Below are the elastic constant C13, volume per atom and elastic constant C33 of 10 crystals that contain oxygen, as calculated using SevenNet-0 in SevenNet.

```
crystal     structure  C13 (GPa)  volume per atom (Å³)  C33 (GPa)
ZnHgSn2O6          R3      74.92                 12.95     134.04
CeCdCuO4         I4mm      52.61                 12.85     162.64
Ca2VNiO6       P4/mmm      78.52                 11.11     179.51
Mg2SiSnO6          R3      76.01                 10.37     237.60
Mg4Zn3O7         R-3m      92.36                  9.88     274.90
Ba3Zr2HfO9     P4/mmm      87.11                 15.21     290.90
ZrHfGeSnO8        I-4     123.40                 11.26     291.98
Mg2SiGeO6          R3      78.89                  9.59     293.96
Ba2ZrHfO6      P4/mmm      87.85                 15.12     295.08
IrO2           rutile     247.04                 11.00     472.38
```

IrO2 shows the highest elastic constant C13 in the table, at 247.04 GPa, whilst CeCdCuO4 shows the lowest, at 52.61 GPa. There is a general tendency for the elastic constant C13 to be higher where the elastic constant C33 is higher. Compare Mg2SiGeO6 with Mg4Zn3O7: elastic constant C33 293.96 GPa against 274.90 GPa, elastic constant C13 78.89 GPa against 92.36 GPa. Here the higher elastic constant C33 comes with a lower elastic constant C13, contrary to the tendency.